Table of change in volume per atom and distance to the site's neighbours for point defects in crystals that contain iron

For 17 point defects in crystals that contain iron, the change in volume per atom and distance to the site's neighbours were calculated with PBE, using VASP 6.6.1, and are given in the following table.

```
crystal      crystal structure                                           defect  change in volume (%)  mean distance to neighbours (Å)
SrMg2FeH8                P-3m1                       Ga-doped, cell of 36 atoms                 -0.97                             1.74
Fe3O4                    Fd-3m                       Mn-doped, cell of 28 atoms                 -1.39                             1.85
Fe3N                    P6_322                        C-doped, cell of 24 atoms                  0.12                             1.91
Sr2MnFeO6                Fm-3m                       Cu-doped, cell of 40 atoms                  0.15                             2.01
Li2InFeO4                I-4m2                       Ti-doped, cell of 32 atoms                  0.80                             2.02
FeNiB2                  Pmc2_1                                          6.25% S                  3.19                             2.03
Fe3Ni20B6                Fm-3m                       Pt-doped, cell of 29 atoms                  2.12                             2.18
CrFeN2                    P3m1                                          12.5% S                  3.30                             2.28
Fe4Co                     R-3m                                           25% Mn                 -1.03                             2.45
FeNi3               Cu3Au type                       Zn-doped, cell of 32 atoms                  0.80                             2.54
Fe6NiPt                  Fm-3m                       Cu-doped, cell of 32 atoms                  0.19                             2.61
FeCoNiPt                  Pmmm    25% Au, −1% biaxial strain in the (001) plane                  0.87                             2.62
Fe3Ni3Pt2                P-4m2                                         16.7% Ga                  1.08                             2.66
FeSi                     P2_13                       Sn-doped, cell of 32 atoms                  3.94                             2.67
FePt                    P4/mmm  25% Au, +1.6% biaxial strain in the (001) plane                  1.53                             2.73
Na4ZnFe3As4               Pmm2                                         12.5% Pb                  3.94                             2.76
CrFeTe2                   P3m1                                         16.7% In                  6.41                             3.51
```

The largest change in volume per atom in the table belongs to CrFeTe2 with 16.7% In, with 6.41 %, and the smallest to Mn-doped Fe3O4, with -1.39 %. The change in volume per atom and the distance to the site's neighbours tend to rise together across the table.

Of FeNiB2 with 6.25% S and Cu-doped Fe6NiPt, it is FeNiB2 with 6.25% S that has the larger change in volume per atom (3.19 %, against 0.19 % for Cu-doped Fe6NiPt). Its distance to the site's neighbours, however, is smaller: 2.03 Å against 2.61 Å. Likewise, Ti-doped Li2InFeO4 has a larger change in volume per atom than Fe4Co with 25% Mn, at 0.80 % compared with -1.03 %, but the distance to the site's neighbours of Ti-doped Li2InFeO4 (2.02 Å) is smaller than that of Fe4Co with 25% Mn (2.45 Å). Averaged over the 3 crystals that contain oxygen, the change in volume per atom is -0.15 %, compared with 1.82 % for the others.